### Calculated effective electron mass, effective hole mass and band gap across crystals that contain phosphorus

For 6 crystals that contain phosphorus, we calculated effective electron mass, effective hole mass and band gap with PBE as implemented in FLEUR, and the results are collected below. The crystal structures had been relaxed beforehand, using r2SCAN.

```
crystal            electron mass (mₑ)  hole mass (mₑ)  band gap (eV)
B2PN (P-4m2)                      0.3            0.28            0.5
GaB2PN2 (P3m1)                    0.4            0.39            0.8
AlIn2As2P (I-4m2)                 0.1            0.12            0.6
AlIn2SbP2 (I-4m2)                 0.1            0.12            0.4
AlP (zinc blende)                 0.3            0.35            1.6
AlB2PN2 (I-4m2)                   0.4            0.39            1.1
```

The band gap runs from 0.4 eV for AlIn2SbP2 up to 1.6 eV for AlP. As a rule, crystals with a larger effective hole mass here also have a larger band gap, though not every pair follows it. The tendency does not hold for GaB2PN2 compared with AlP. Although the effective hole mass of GaB2PN2 is larger, at 0.39 mₑ against 0.35 mₑ, its band gap of 0.8 eV is smaller than the 1.6 eV of AlP.